# Summary of band gaps in crystals that contain strontium

Using the unnamed code with r2SCAN, we computed band gaps for 7 crystals that contain strontium. The values follow. Only the mean atomic mass is not a calculated quantity, as it is set by the formula.

| crystal | structure | band gap (eV) | mean atomic mass (u) |
|---|---|---|---|
| KSrBr3 | cubic perovskite | 4.4 | 73 |
| RbSrBr3 | cubic perovskite | 4.6 | 83 |
| SrFeO3 | cubic perovskite | 0.0 | 38 |
| SrMnO3 | cubic perovskite | 1.0 | 38 |
| Sr2TeO | R-3m | 1.4 | 80 |
| NaSrBr3 | cubic perovskite | 3.7 | 70 |
| Sr2SeO | R-3m | 2.4 | 68 |

Of all entries, RbSrBr3 has the largest band gap, at 4.6 eV, and SrFeO3 the smallest, at 0.0 eV. Crystals whose band gap is larger tend to have a higher mean atomic mass as well. Compared with Sr2TeO, NaSrBr3 has a larger band gap (3.7 eV, 1.4 eV) and still a lower mean atomic mass (70 u, 80 u). The 3 crystals that contain bromine have a mean band gap of 4.2 eV, the others one of 1.2 eV. Down the group, the band gap rises at each step: NaSrBr3 3.7 eV, KSrBr3 4.4 eV, RbSrBr3 4.6 eV.